Here we give the maximum atomic spin moments of 8 crystals of three elements. The values come from r2SCAN calculations in the unnamed code. We did not relax the structures again. They had been relaxed with PBEsol before. Unlike the other columns, the mean atomic mass follows directly from the formula.

```
crystal    structure  mean atomic mass (u)  max. spin moment of an atom (μB)
LuVIn           Fmm2                113.58                               2.6
ZnFeTe2        P-4m2                 94.11                               3.1
Fe2TeSe         C222                 79.57                               3.0
Mn2TeSe         C222                 79.11                               4.1
Cs4V2S5           Cm                 72.17                               1.5
Al2Co3Cu3       Fmmm                 52.68                               1.3
Nb4VS8      P6_3/mmc                 52.23                               1.6
Ti2Al3Co        Pmm2                 39.27                               1.3
```

The maximum atomic spin moment averages 3.4 μB over the 3 crystals that contain tellurium. Over the other crystals it averages 1.7 μB. The table shows a trend. When the maximum atomic spin moment is larger, the mean atomic mass is mostly higher too. Among the departures from this tendency is Mn2TeSe. Its maximum atomic spin moment of 4.1 μB exceeds the 2.6 μB of LuVIn, whereas its mean atomic mass (79.11 u) is lower than the 113.58 u found for LuVIn.